Table of outward shift of the neighbours and maximum shift of a host atom for tin vacancies

Calculations with PBEsol in GPAW 26.7.0 give the outward shift of the neighbours and maximum shift of a host atom of the 12 tin vacancies shown in the table.

```
crystal	crystal structure	defect	mean outward shift of neighbours (Å)	max. shift of a host atom (Å)
Si3Sn	P-3m1	Sn vacancy, cell of 31 atoms	-0.76	2.53
SiSn	zinc blende	Sn vacancy, cell of 31 atoms	-0.70	0.70
SnSeS	R3m	Sn vacancy (site 2 of 2), cell of 23 atoms	0.00	0.16
SnPb2Se3	P-3m1	Sn vacancy, cell of 23 atoms	0.00	0.11
Si2Ge3Sn	Imm2	Sn vacancy, cell of 29 atoms	-0.39	0.62
Ag3Au3Sn2	P-6m2	Sn vacancy (site 2 of 2), cell of 23 atoms	-0.08	0.13
SnC	P6_3mc	Sn vacancy (site 2 of 2), cell of 31 atoms	0.21	0.22
Si6GeSn	Pm	Sn vacancy, cell of 31 atoms	-0.45	0.60
SiGe3Sn2	P3m1	Sn vacancy (site 1 of 4), cell of 35 atoms	-0.61	0.61
SnSe	rock salt	Sn vacancy, cell of 31 atoms	0.02	0.06
Ge5Sn3	P3m1	Sn vacancy (site 2 of 3), cell of 31 atoms	-0.51	0.52
SnSiO4	Cmmm	Sn vacancy, cell of 23 atoms	0.11	0.36
```

Of the crystals listed, the Sn vacancy in Si3Sn has the largest maximum shift of a host atom (2.53 Å) and the Sn vacancy in SnSe the smallest maximum shift of a host atom (0.06 Å). Outward shift of the neighbours and maximum shift of a host atom tend to move in opposite directions, a larger outward shift of the neighbours mostly going with a smaller maximum shift of a host atom. The tendency does not hold for the Sn vacancy in SnC and the Sn vacancy in SnPb2Se3: the outward shift of the neighbours of the Sn vacancy in SnC is larger (0.21 Å against 0.00 Å), while its maximum shift of a host atom is larger (0.22 Å against 0.11 Å). Crystals that contain silicon, 6 in number, average a maximum shift of a host atom of 0.90 Å, the others 0.20 Å.